## Debye temperature, elastic constant C13, minimum optical phonon frequency and density of states near the Fermi level of crystals of space group R3m

This table holds calculated Debye temperature, elastic constant C13, minimum optical phonon frequency and density of states near the Fermi level for 10 crystals of space group R3m. The calculations used PBEsol and were run in the unnamed plane-wave code.

| crystal | elastic Debye temperature (K) | C13 (GPa) | min. optical phonon at Γ (cm⁻¹) | DOS within 0.2 eV of the Fermi level (states/eV per atom) |
|---|---|---|---|---|
| CuGePS | 381 | 49.78 | 71.87 | 0.085 |
| AlB3As2P2 | 526 | 74.64 | 65.29 | 0.198 |
| ZrHfC | 368 | 70.90 | 167.37 | 0.499 |
| NbVCS | 590 | 148.43 | 204.83 | 0.532 |
| TaVC2 | 419 | 163.38 | 118.28 | 0.545 |
| NbVPC | 607 | 181.64 | 218.09 | 0.579 |
| HfNbC | 300 | 111.10 | 159.42 | 0.646 |
| VMoC2 | 414 | 203.86 | 120.34 | 0.663 |
| VWCS | 442 | 181.82 | 169.09 | 0.746 |
| ZrVC | 434 | 124.24 | 223.21 | 0.825 |

The highest elastic constant C13 is found for VMoC2, with 203.86 GPa. The lowest is found for CuGePS, with 49.78 GPa. The elastic constant C13 and the density of states near the Fermi level tend to increase together in this table.

An exception: NbVPC has a higher elastic constant C13 than ZrVC (181.64 GPa against 124.24 GPa), yet its density of states near the Fermi level of 0.579 states/eV per atom is lower than the 0.825 states/eV per atom of ZrVC. The same happens for NbVCS and HfNbC. Of the two, NbVCS has the higher elastic constant C13 (148.43 GPa vs. 111.10 GPa). Its density of states near the Fermi level is still lower (0.532 states/eV per atom vs. 0.646 states/eV per atom). Of the crystals listed, 6 contain vanadium. Their mean elastic constant C13 is 167.23 GPa, against 76.61 GPa for the others.